# Crystals that contain calcium: density, transverse speed of sound, volume per atom and entropy at 298 K

Listed here are 9 crystals that contain calcium with their density, transverse speed of sound, volume per atom and entropy at 298 K. I obtained every value from PBEsol calculations run in Quantum ESPRESSO.

```
crystal	density (g/cm³)	transverse speed of sound (km/s)	volume per atom (Å³)	entropy at 298 K (J/(K·mol of atoms))
CaTl3 (Cu3Au type)	10.1	1.3	26.835	55
Ca4TeSe3 (Pm-3m)	4.1	2.8	26.839	37
SrCa3Se4 (Pm-3m)	4.1	2.8	26.474	37
Ca2Si (Pnma)	2.3	3.2	26.563	32
SrCaS2 (P4/mmm)	3.2	3.4	24.581	31
Ca3MgS4 (Pm-3m)	2.7	4.0	21.250	29
CaMg3S4 (Pm-3m)	2.7	4.3	18.797	27
CaCdF4 (P4/mmm)	4.8	2.7	13.188	26
CaO (rock salt)	3.4	4.8	13.545	20
```

CaO has the highest transverse speed of sound in the table, at 4.8 km/s, and CaTl3 the lowest, at 1.3 km/s. Crystals with a higher transverse speed of sound mostly have a lower density.

CaO and Ca2Si go against this: CaO has the higher transverse speed of sound of the two (4.8 km/s against 3.2 km/s), yet its density is higher (3.4 g/cm³ against 2.3 g/cm³). I find a mean transverse speed of sound of 3.9 km/s for the 3 crystals that contain sulfur and of 2.9 km/s for the remainder.